# Values of minimum optical phonon frequency, maximum zone-centre phonon frequency without LO shift and density in crystals of space group P4/mmm

Here are 9 crystals of space group P4/mmm with their minimum optical phonon frequency, maximum zone-centre phonon frequency without LO shift and density. The values were calculated with PET-OMat-S, using UPET.

| crystal | min. optical phonon at Γ (cm⁻¹) | max. phonon at Γ, no LO shift (cm⁻¹) | density (g/cm³) |
|---|---|---|---|
| Al2Mo | 156.46 | 379.22 | 4.335 |
| BaSc2ZrO6 | -282.69 | 806.36 | 5.186 |
| Li2InPTe | 45.23 | 432.40 | 4.346 |
| Ga3Ni9C | 82.45 | 675.60 | 8.549 |
| Nb2CN | -94.96 | 506.19 | 7.818 |
| InAg | 74.79 | 116.98 | 8.787 |
| ScTaPb2O6 | -143.69 | 733.29 | 8.877 |
| NiCu2Ru | 164.44 | 248.59 | 9.736 |
| Mn2ZnNi | 152.32 | 236.56 | 7.436 |

Of the crystals in the table, NiCu2Ru has the highest minimum optical phonon frequency (164.44 cm⁻¹) and BaSc2ZrO6 the lowest minimum optical phonon frequency (-282.69 cm⁻¹). The maximum zone-centre phonon frequency without LO shift and the minimum optical phonon frequency mostly move in opposite directions here, with a higher maximum zone-centre phonon frequency without LO shift usually meaning a lower minimum optical phonon frequency. An example that does not fit is Al2Mo, whose maximum zone-centre phonon frequency without LO shift of 379.22 cm⁻¹ is higher than the 116.98 cm⁻¹ of InAg, while its minimum optical phonon frequency, at 156.46 cm⁻¹, is higher than the 74.79 cm⁻¹ of InAg.

Before you use these phonon frequencies, keep in mind that any negative value stands for an imaginary frequency. Such a frequency shows that the structure given here is not stable.